Using LDA as implemented in CP2K, we obtain the minimum direct gaps of 19 crystals that contain sulfur, shown in the table. The structures come from a prior relaxation with PBEsol. The calculations do not produce the mean atomic mass, which follows from the chemical formula.

| crystal | structure | mean atomic mass (u) | minimum direct gap (eV) |
|---|---|---|---|
| Pb6Te2SeS3 | P3m1 | 139 | 0.67 |
| Pb5Te2S3 | R-3m | 139 | 0.35 |
| Pb5Se2S3 | R-3m | 129 | 0.16 |
| Ge5Te4S | Cm | 91 | 0.46 |
| Zn6Te3Se2S | Pm | 80 | 0.83 |
| Ge3TeSeS | Cm | 76 | 0.30 |
| Zn3Hg2S5 | R3m | 76 | 0.19 |
| MgZn4Hg3S8 | Pm | 72 | 0.54 |
| Cs4P2S5 | Cm | 69 | 2.08 |
| Zn6Cd2TeSeS6 | Pm | 64 | 0.44 |
| Mg6Te3Se2S | Pm | 60 | 1.73 |
| PbSO3 | Pnma | 57 | 3.57 |
| FeAsS | P2_1/c | 54 | 0.91 |
| YCu3S3 | R-3 | 54 | 1.31 |
| ZnS | P6_3mc | 49 | 1.97 |
| Ga2S3 | Cc | 47 | 1.40 |
| Mg2Zn3SeS4 | R3m | 45 | 1.51 |
| MgZn2S3 | P3m1 | 42 | 2.07 |
| Na3AsS4 | I-43m | 34 | 1.22 |

With 3.57 eV, PbSO3 tops the table in minimum direct gap, and Pb5Se2S3 comes last with 0.16 eV. Crystals with a higher mean atomic mass tend to have a smaller minimum direct gap, although the trend is not strict. The tendency does not hold for Cs4P2S5 and Na3AsS4. With a mean atomic mass of 69 u, Cs4P2S5 exceeds Na3AsS4 (34 u) in this respect, but its minimum direct gap of 2.08 eV is larger than that of Na3AsS4, which is 1.22 eV.

Calculations of this kind do not show whether all of these crystals can be made, and some of them exist only on paper.